## Calculated formation energy and lattice parameter b of crystals of space group P2_1/m that contain selenium

This section reports formation energy and lattice parameter b of 19 crystals of space group P2_1/m that contain selenium, computed with PBE+D3(BJ) in GPAW 26.7.0. Mean atomic masses in the table are derived from the formulae, not from the calculations.

| crystal | formation energy (eV/atom) | b (Å) | mean atomic mass (u) |
|---|---|---|---|
| InSbTe2Se | -0.2612 | 4.16 | 114.2 |
| BiSbSe2I2 | -0.5337 | 4.16 | 123.7 |
| SbAsTe2Se | -0.1207 | 4.06 | 106.2 |
| In2SeS | -0.5471 | 4.05 | 85.2 |
| ScSbTe2Se | -0.7978 | 4.02 | 100.2 |
| CuSbSe2 | -0.1358 | 4.00 | 85.8 |
| Hf2TeSe3 | -1.1986 | 3.76 | 120.2 |
| TiSnSe4 | -0.7050 | 3.69 | 80.4 |
| ZrSeS | -1.5201 | 3.68 | 67.4 |
| PtSeS | -0.4064 | 3.68 | 102.0 |
| HfSeS | -1.5172 | 3.66 | 96.5 |
| GeSnSe2S2 | -0.3317 | 3.63 | 68.9 |
| GeSeS | -0.2589 | 3.51 | 61.2 |
| SiGeSe2S2 | -0.3760 | 3.40 | 53.8 |
| W2TeSe3 | -0.4268 | 3.33 | 122.0 |
| WMoSe4 | -0.5102 | 3.28 | 99.3 |
| VMoSe4 | -0.6162 | 3.27 | 77.1 |
| ReMoSe4 | -0.4252 | 3.26 | 99.7 |
| Mo2SeS3 | -0.9320 | 3.18 | 61.2 |

Within this set, the lattice parameter b does not follow the formation energy in any evident way. In this table the formation energy is highest for SbAsTe2Se and lowest for ZrSeS, with values of -0.1207 eV/atom and -1.5201 eV/atom.